**Volume per atom, density and formation energy of crystals that contain zirconium from calculation**

Calculations with PET-OMat-S in UPET 0.3.1 supply the volume per atom, density and formation energy of the 10 crystals that contain zirconium gathered in the following table.

| crystal | structure | volume per atom (Å³) | density (g/cm³) | formation energy (eV/atom) |
|---|---|---|---|---|
| ZrWSe8 | P422 | 23.048 | 6.534 | −0.49 |
| ZrCu | R-3m | 18.166 | 7.074 | 0.14 |
| ZrCu | P4/nmm | 17.486 | 7.349 | −0.14 |
| Zr2InNi2 | P4/mbm | 17.319 | 7.951 | −0.52 |
| Zr3HfMn8 | P3m1 | 14.268 | 8.648 | −0.26 |
| ZrHfTi2Cr8 | P3m1 | 14.186 | 7.622 | −0.07 |
| Zr2Hf2NbN5 | Cm | 11.728 | 9.945 | −1.66 |
| ZrNb2N3 | I4/mmm | 11.493 | 7.683 | −1.24 |
| ZrHf2RuN4 | Pmmm | 11.383 | 11.037 | −1.24 |
| ZrHfCr2N4 | P2/m | 10.308 | 8.653 | −1.12 |

In general, a higher density goes with a smaller volume per atom, though not in every case. An exception appears with Zr2InNi2 and ZrHfTi2Cr8. Although Zr2InNi2 has the higher density (7.951 g/cm³ against 7.622 g/cm³), its volume per atom of 17.319 Å³ is larger than the 14.186 Å³ of ZrHfTi2Cr8. Zr2InNi2 is the denser of the two despite its larger volume per atom, because its atoms are heavier on average (82.9 u against 65.1 u for ZrHfTi2Cr8). Across the table, the density is highest for ZrHf2RuN4 (11.037 g/cm³) and lowest for ZrWSe8 (6.534 g/cm³).